Listed below are 7 crystals that contain nickel with their Fermi velocities, as obtained from PBE calculations in Quantum ESPRESSO. Relaxed structures from LDA served as input for the calculations reported here. No calculation is required for the mean atomic mass, which is fixed by the formula.

| crystal | structure | mean Fermi velocity (×10⁵ m/s) | mean atomic mass (u) |
|---|---|---|---|
| In2CoNi | P4/mmm | 4.82 | 86.8 |
| NiPtSi2 | P4mm | 5.81 | 77.5 |
| NiIrSi2 | P4mm | 4.41 | 76.8 |
| CoNiSiSn | P4mm | 3.55 | 66.1 |
| MnZn2Ni | P4/mmm | 4.16 | 61.1 |
| CoNiSiGe | P4mm | 3.61 | 54.6 |
| CoNiSi2 | P4mm | 3.41 | 43.4 |

The mean atomic mass and the Fermi velocity largely increase together: the higher the Fermi velocity, the higher the mean atomic mass in most cases. Against this tendency, the mean atomic mass of NiPtSi2 (77.5 u) is lower than that of In2CoNi (86.8 u), even though the Fermi velocity of NiPtSi2 (5.81 ×10⁵ m/s) is higher than that of In2CoNi (4.82 ×10⁵ m/s). A mean Fermi velocity of 3.85 ×10⁵ m/s is obtained for the 4 crystals that contain cobalt, compared with 4.79 ×10⁵ m/s for the others.